The density, mean nearest-neighbour distance and formation energy of crystals of space group P4/mmm that contain bismuth

Here are 10 crystals of space group P4/mmm that contain bismuth, each with its density, mean nearest-neighbour distance and formation energy as calculated by PBEsol. The calculations were run in CP2K 2026.2.

```
crystal    density (g/cm³)  mean nearest-neighbour distance (Å)  formation energy (eV/atom)
InBiN2               9.596                                 2.47                        0.54
GaBiN2               9.080                                 2.40                        0.63
BiSb                 8.372                                 3.19                        0.07
LaGa2BiO6            8.233                                 2.10                       -2.00
Ba2TaBiO6            7.899                                 2.26                       -2.48
LaAl2BiO6            7.595                                 2.05                       -2.68
La2AlBiO6            7.079                                 2.13                       -2.30
NaBi                 6.716                                 3.43                       -0.31
Sr2NbBiO6            6.171                                 2.24                       -2.30
Ca6BiPCl6            2.912                                 2.84                       -1.92
```

Of all the crystals in the table, NaBi has the largest mean nearest-neighbour distance, at 3.43 Å, and LaAl2BiO6 has the smallest, at 2.05 Å. As a rule of thumb, the mean nearest-neighbour distance follows the formation energy here. A crystal whose formation energy is higher mostly has a mean nearest-neighbour distance that is larger. Compare GaBiN2 and NaBi: the formation energy is higher for GaBiN2 (0.63 eV/atom, against -0.31 eV/atom), while the mean nearest-neighbour distance is smaller (2.40 Å, against 3.43 Å). Another case of this kind involves LaGa2BiO6 and Ba2TaBiO6. With a higher formation energy of -2.00 eV/atom against -2.48 eV/atom for Ba2TaBiO6, LaGa2BiO6 might be expected to follow the tendency, yet its mean nearest-neighbour distance of 2.10 Å is smaller than the 2.26 Å found for Ba2TaBiO6.